**Band gap, volume per atom and density of crystals that contain barium: calculated values**

This table holds calculated band gap, volume per atom and density for 16 crystals that contain barium. The calculations used r2SCAN and were run in VASP.

```
crystal              band gap (eV)  volume per atom (Å³)  density (g/cm³)
BaBi2 (Cmcm)                 0.000                 37.75              8.1
BaNi2As2 (I4/mmm)            0.000                 20.08              6.7
BaSrZrTiO6 (P4mm)            2.297                 13.52              5.7
BaGaGeF (P4/nmm)             0.000                 22.11              5.6
BaSrHN (Cm)                  2.174                 21.26              4.7
BaSrTiNbO6 (Pmmm)            0.000                 12.95              5.9
Ba2SO (Pnnm)                 2.494                 27.36              4.9
Ba2CdS3 (Pnma)               2.640                 28.42              4.7
Ba2LaRuO6 (R-3)              1.000                 15.68              6.5
BaMg3O4 (Pm-3m)              0.813                 13.53              4.2
Ba2SrSn3O9 (P-3m1)           1.738                 13.91              6.9
Ba3NiO4 (I4/mmm)             1.894                 17.27              6.4
Ba3ZrSn2O9 (P4/mmm)          2.226                 14.40              6.8
Ba3GeO (Pm-3m)               0.000                 30.97              5.4
BaSr2PbO (P4/mmm)            0.000                 29.93              5.9
Ba2Bi2O5 (P2_1/c)            2.300                 18.83              7.6
```

Of the crystals in the table, BaBi2 has the highest density, at 8.1 g/cm³, and BaMg3O4 has the lowest density, at 4.2 g/cm³. In this table, the density and the band gap show no clear relation.